A table of volume per atom and density for crystals of two elements

The following table collects volume per atom and density for 7 crystals of two elements. These are calculated values, obtained with vdW-DF using VASP. The mean atomic mass in the table is not a result of the calculations. It follows directly from the formula.

| crystal | mean atomic mass (u) | volume per atom (Å³) | density (g/cm³) |
|---|---|---|---|
| PbSe (rock salt) | 143.1 | 31.71 | 7.49 |
| NiO (rock salt) | 37.3 | 9.82 | 6.32 |
| InAs (wurtzite) | 94.9 | 31.18 | 5.05 |
| FeI2 (CdI2 type) | 103.2 | 34.83 | 4.92 |
| Al2O3 (R-3c) | 20.4 | 8.91 | 3.80 |
| MgO2 (Pa-3) | 18.8 | 9.97 | 3.13 |
| ScAl3 (Cu3Au type) | 31.5 | 17.76 | 2.94 |

The density of PbSe, 7.49 g/cm³, is the highest in the table, while that of ScAl3, 2.94 g/cm³, is the lowest. There is a tendency in the table for the mean atomic mass to be higher where the density is higher.

We should not read too much into this tendency. For NiO the density is 6.32 g/cm³ and for FeI2 it is 4.92 g/cm³, so NiO has the higher density. Its mean atomic mass, however, is lower, at 37.3 u against 103.2 u. FeI2 has heavier atoms than NiO, yet it is less dense. This follows from the room its atoms occupy, 34.83 Å³ per atom against 9.82 Å³, since density is the mean atomic mass divided by the volume per atom.